### Sheets that contain selenium compared by mean nearest-neighbour distance, energy above the bulk and layer spacing

We calculated the mean nearest-neighbour distance, energy above the bulk and layer spacing of 10 sheets that contain selenium with MACE-MPA-0+D3(BJ), using MACE 0.3.16, and collected the results in the table below.

```
crystal          form  mean nearest-neighbour distance (Å)  energy above the bulk (J/m²)  layer spacing (Å)
In2SeS       4 layers                                2.600                         0.280               8.47
Ga3In3TeSe5  2 layers                                2.552                         0.294               8.33
In4Se3S      2 layers                                2.616                         0.294               8.61
In2TeSe      3 layers                                2.756                         0.307               8.68
Ga4SeS3      2 layers                                2.365                         0.318               7.99
InBiSe3      2 layers                                2.799                         0.379               9.41
ZnSnSe2      2 layers                                2.554                         0.407               7.83
Sb2Se3       3 layers                                2.684                         0.504               6.08
WSe2         2 layers                                2.541                         0.517               6.61
Sb4Se3S3     2 layers                                2.616                         0.549               5.90
```

Looking at the energy above the bulk, Sb4Se3S3 comes out on top with 0.549 J/m², and In2SeS comes last with 0.280 J/m². On the whole, the layer spacing goes down as the energy above the bulk goes up: where the energy above the bulk is higher, the layer spacing is mostly smaller. The trend does not hold for InBiSe3 and Ga3In3TeSe5. The energy above the bulk is 0.379 J/m² for InBiSe3 and 0.294 J/m² for Ga3In3TeSe5, while the layer spacing is 9.41 Å for InBiSe3, which is larger than the 8.33 Å of Ga3In3TeSe5. The 5 crystals that contain indium have a mean energy above the bulk of 0.311 J/m², compared with 0.459 J/m² for the others.